The table lists the band gap and effective electron mass of 15 crystals that contain silicon, calculated with mBJ in VASP. The structures used here were first relaxed with HSE06. The mean atomic mass requires no calculation beyond the formula.

| crystal | band gap (eV) | electron mass (mₑ) | mean atomic mass (u) |
|---|---|---|---|
| CaSi2O5 (C2/c) | 6.94 | 0.52 | 22 |
| SiC2N4 (Pn-3m) | 5.87 | 1.41 | 15 |
| Li8SiSnO8 (Amm2) | 5.35 | 0.84 | 18 |
| ZnSiN2 (Pna2_1) | 4.42 | 0.37 | 30 |
| Si2Bi2O7 (Fd-3m) | 3.88 | 0.43 | 53 |
| SiGe5N8 (Pm) | 3.81 | 0.33 | 36 |
| BaSiO3 (cubic perovskite) | 2.85 | 0.28 | 43 |
| SiC (P3m1) | 2.71 | 0.39 | 20 |
| Cd2Si2AsP3 (C2) | 1.99 | 0.38 | 56 |
| Ga4SiGeS2 (I-4) | 1.88 | 0.15 | 55 |
| BeCdSi2As4 (I-4) | 1.65 | 0.29 | 60 |
| Ag2HgSiTe3S (Cm) | 0.97 | 0.19 | 107 |
| Ag2HgSiTe3Se (Cm) | 0.73 | 0.14 | 113 |
| Ag2HgSiTe4 (I-42m) | 0.54 | 0.10 | 119 |
| CuAgHgSiTe4 (I-4) | 0.46 | 0.09 | 114 |

A higher mean atomic mass mostly goes with a smaller band gap in this table. Si2Bi2O7 has a higher mean atomic mass than SiC (53 u against 20 u). Its band gap is nevertheless larger: 3.88 eV against 2.71 eV.

CaSi2O5 compared with Li8SiSnO8 is an exception too. Although the mean atomic mass of CaSi2O5 is higher (22 u against 18 u), its band gap is larger: 6.94 eV against 5.35 eV. Averaged over the 4 crystals that contain silver, the band gap is 0.68 eV. Averaged over the others, it is 3.76 eV.